## Defect formation energy and maximum shift of a host atom of point defects in crystals that contain silicon

This table gathers calculated defect formation energy and maximum shift of a host atom for 10 point defects in crystals that contain silicon. The calculations were done in UPET 0.3.1 with PET-OMat-S.

```
crystal	crystal structure	defect	defect formation energy (eV)	max. shift of a host atom (Å)
ZrSi	Cmcm	Zr interstitial, cell of 25 atoms	8.49	2.058
Ta5Si3	P6_3/mcm	N interstitial, cell of 33 atoms	-2.79	0.062
Si3Ge3N8	P-6	N vacancy (next to 1 Ge and 2 Si), cell of 27 atoms	3.94	0.209
Si5Ge3	R3m	Ge interstitial, cell of 33 atoms	3.38	2.493
SiGe6Sn5	P31m	Li interstitial, cell of 37 atoms	-0.38	0.071
WMoSi3Ge	Amm2	Mo-on-Ge antisite, cell of 36 atoms	1.73	0.019
NbReSi	P-62m	Si vacancy (6-fold site), cell of 26 atoms	1.70	0.102
Si3Sn	C2/m	Sn-on-Si antisite (site 2 of 3), cell of 32 atoms	-0.36	0.205
Si5Ge	C2/m	Ge vacancy, cell of 35 atoms	3.44	0.438
SiC4	R-3m	C-on-Si antisite, cell of 70 atoms	1.76	0.200
```

The defect formation energy spans from -2.79 eV for the N interstitial in Ta5Si3 to 8.49 eV for the Zr interstitial in ZrSi. On the whole, the defect formation energy goes up with the maximum shift of a host atom: where the maximum shift of a host atom is larger, the defect formation energy tends to be higher too. Not every pair fits. The Ge interstitial in Si5Ge3 has a maximum shift of a host atom of 2.493 Å and the N vacancy in Si3Ge3N8 one of 0.209 Å, so the maximum shift of a host atom of the Ge interstitial in Si5Ge3 is larger, but the defect formation energy of the Ge interstitial in Si5Ge3 is lower: 3.38 eV, compared with 3.94 eV for the N vacancy in Si3Ge3N8. We find a further case in the Li interstitial in SiGe6Sn5 and the Mo-on-Ge antisite in WMoSi3Ge. With 0.071 Å, the maximum shift of a host atom of the Li interstitial in SiGe6Sn5 is larger than the 0.019 Å of the Mo-on-Ge antisite in WMoSi3Ge, yet the defect formation energy of the Li interstitial in SiGe6Sn5, -0.38 eV, is lower than that of the Mo-on-Ge antisite in WMoSi3Ge, 1.73 eV.

Each defect is neutral, and its energy is computed for atoms exchanged with the pure elements.